**Table of change in volume per atom and distance to the site's neighbours for point defects in crystals that contain tungsten**

The workflow computed change in volume per atom and distance to the site's neighbours for 11 point defects in crystals that contain tungsten. It used MACE-MPA-0 as the method and MACE 0.3.16 as the program. The results are collected in the following table.

| crystal | crystal structure | defect | change in volume (%) | mean distance to neighbours (Å) |
|---|---|---|---|---|
| WO3 | P4/nmm | 12.5% Nb | 1.0 | 1.99 |
| ReW2O9 | Cmmm | P-doped, cell of 24 atoms | 5.7 | 2.45 |
| WSi2 | P6_222 | 16.7% Sn | 6.9 | 2.71 |
| TiWN | P3m1 | Mn-doped, cell of 27 atoms | -0.7 | 2.02 |
| WSiGe | Cm | 20% Sb | 3.0 | 2.75 |
| TiWSi2 | P-6m2 | 25% Ga | 2.8 | 2.84 |
| Hf2W2C3 | R-3m | Cl-doped, cell of 28 atoms | 3.4 | 2.48 |
| In6WO12 | R-3 | 4.17% N | 1.1 | 2.15 |
| WMoO6 | P4mm | 8.33% P, +1.5% biaxial strain in the (001) plane | 8.5 | 2.30 |
| ZrHfW4 | F-43m | Mo-doped, cell of 24 atoms | -0.9 | 3.17 |
| W | bcc | Sb-doped, cell of 32 atoms | 0.6 | 2.80 |

Knowing the distance to the site's neighbours of a crystal in this table says little about its change in volume per atom. WSi2 with 16.7% Sn and WSiGe with 20% Sb stand close together in distance to the site's neighbours, at 2.71 Å and 2.75 Å. In change in volume per atom they are clearly apart, at 6.9 % and 3.0 %.